r2SCAN+rVV10 calculations in the unnamed plane-wave code give the bulk moduli of the 10 crystals of two elements listed here. The formula alone fixes the mean atomic mass, so it is not a result of the calculations.

```
crystal	structure	bulk modulus (GPa)	mean atomic mass (u)
MoPt2	Immm	304	162.0
TbN	rock salt	158	86.5
NdN	rock salt	142	79.1
InN	wurtzite	144	64.4
RuAl	CsCl type	225	64.0
BaS3	P-42_1m	42	58.4
NiTi	CsCl type	178	53.3
MgZn2	P6_3/mmc	78	51.7
NaBr	rock salt	24	51.4
BeF2	P3_121	28	15.7
```

Crystals with a higher mean atomic mass mostly have a higher bulk modulus as well. Against this tendency, NdN has a higher mean atomic mass than NiTi (79.1 u against 53.3 u) and yet a lower bulk modulus (142 GPa against 178 GPa). At 304 GPa, the bulk modulus of MoPt2 is the highest in the table. At 24 GPa, that of NaBr is the lowest.